**Table of work function and net spin moment per atom for films that contain iron**

For 16 films that contain iron, the table gives work function and net spin moment per atom as calculated with LDA in SIESTA.

\begin{tabular}{lrrrr}
\hline
crystal & crystal structure & film & work function (eV) & net moment per atom (μB) \\
\hline
FeCu3(110) & – & 10 Å, Fe at the surface & 3.838 & 0.8 \\
AlFeRh2(110) & – & 8 Å, Fe at the surface & 4.872 & 0.9 \\
Fe2RuOs(110) & – & 8 Å, Os at the surface & 4.835 & 1.0 \\
Fe3Ni5Cu2(110) & – & 9 Å, Cu at the surface & 4.757 & 1.1 \\
Fe2B(101) & I4/mcm & 7.9 Å & 4.519 & 1.1 \\
Fe2Co3W(010) & – & 12 Å, W at the surface & 4.874 & 1.3 \\
FeNiPd(010) & Imm2 & 5.3 Å & 4.618 & 1.3 \\
Fe2Co3Mo(010) & – & 12 Å, Mo at the surface & 4.574 & 1.3 \\
FeCoNi(010) & Imm2 & 7.0 Å & 4.654 & 1.6 \\
Fe2RhRu(110) & – & 8 Å, Rh at the surface & 4.909 & 1.6 \\
FeNi(100) & Pmmn & 6.3 Å & 4.162 & 1.7 \\
Fe2PdPt(110) & Pmmm & 4.3 Å & 5.209 & 1.7 \\
Mn2Fe3Ni5(110) & – & 9 Å, Mn at the surface & 4.279 & 1.7 \\
Fe2NiRu(110) & – & 8 Å, Ni at the surface & 4.493 & 1.8 \\
MnFe2Co3(010) & – & 12 Å, Mn at the surface & 4.852 & 2.1 \\
Fe4Co(001) & I4/mmm & 21.1 Å & 3.876 & 2.3 \\
\hline
\end{tabular}

No clear link between net spin moment per atom and work function appears in these data. The 5 crystals that contain cobalt have a mean net spin moment per atom of 1.7 μB, the others one of 1.3 μB. Fe4Co(001) has the largest net spin moment per atom, 2.3 μB, and FeCu3(110) the smallest, 0.8 μB.